### Crystals of three elements and their calculated c-axis product of resistivity and mean free path, formation energy, net spin moment per atom and degree of spin polarisation near the Fermi level

The table below lists the c-axis product of resistivity and mean free path, formation energy, net spin moment per atom and degree of spin polarisation near the Fermi level of 6 crystals of three elements, all of which were calculated with PBEsol in VASP 6.6.1.

```
crystal           c-axis product of resistivity and mean free path (×10⁻¹⁶ Ω m²)  formation energy (eV/atom)  net moment per atom (μB)  degree of spin polarisation (%)
FeCo2Ni (P3m1)                                                             8.777                      0.0205                     1.542                            48.56
NiCu2Pt (R3m)                                                              9.851                     -0.0110                     0.089                            44.05
Ni2AuPd (I-4m2)                                                            6.937                      0.0623                     0.345                            75.64
NiPdPt (P3m1)                                                              6.231                     -0.0076                     0.468                            58.54
HfVN2 (R3m)                                                               16.152                     -1.2487                     0.285                            46.04
AlCo2Cu (P4/mmm)                                                          10.575                     -0.1263                     0.305                            73.15
```

In most cases, the crystals whose c-axis product of resistivity and mean free path is larger are those whose formation energy is lower. This tendency does not hold everywhere. FeCo2Ni has a larger c-axis product of resistivity and mean free path than NiPdPt (8.777 ×10⁻¹⁶ Ω m² against 6.231 ×10⁻¹⁶ Ω m²), yet its formation energy of 0.0205 eV/atom is higher than the -0.0076 eV/atom of NiPdPt. Of all the entries, HfVN2 shows the largest c-axis product of resistivity and mean free path, namely 16.152 ×10⁻¹⁶ Ω m², and NiPdPt the smallest, namely 6.231 ×10⁻¹⁶ Ω m².